### Computed density and volume per atom of some crystals of space group P3m1 that contain tungsten

The table collects calculated density and volume per atom for 9 crystals of space group P3m1 that contain tungsten. The method was PET-OMat-S, and the program UPET 0.3.1. The mean atomic mass follows from the formula of each crystal and is not among the calculated results.

| crystal | mean atomic mass (u) | density (g/cm³) | volume per atom (Å³) |
|---|---|---|---|
| W4Mo3N7 | 80.09 | 12.925 | 10.29 |
| HfVWC3 | 74.88 | 11.681 | 10.65 |
| RuW3N4 | 88.58 | 12.501 | 11.77 |
| HfWN2 | 97.59 | 12.027 | 13.47 |
| CrWP2 | 74.45 | 9.122 | 13.55 |
| HfWC2 | 96.59 | 11.375 | 14.10 |
| WSnC2 | 81.64 | 9.197 | 14.74 |
| AlRuW | 103.96 | 11.450 | 15.08 |
| Ti2TaW3 | 138.03 | 13.857 | 16.54 |

- There is a tendency for volume per atom and mean atomic mass to go together: a larger volume per atom generally comes with a higher mean atomic mass.
- The tendency has exceptions. One is WSnC2, which has a larger volume per atom than HfWN2 (14.74 Å³ against 13.47 Å³) but a mean atomic mass of 81.64 u, lower than the 97.59 u of HfWN2.
- A similar departure is seen with CrWP2 and W4Mo3N7. The volume per atom of CrWP2 is larger than that of W4Mo3N7, 13.55 Å³ against 10.29 Å³, but its mean atomic mass, 74.45 u, is lower than that of W4Mo3N7, which is 80.09 u.
- The largest volume per atom in the table belongs to Ti2TaW3, at 16.54 Å³, and the smallest to W4Mo3N7, at 10.29 Å³.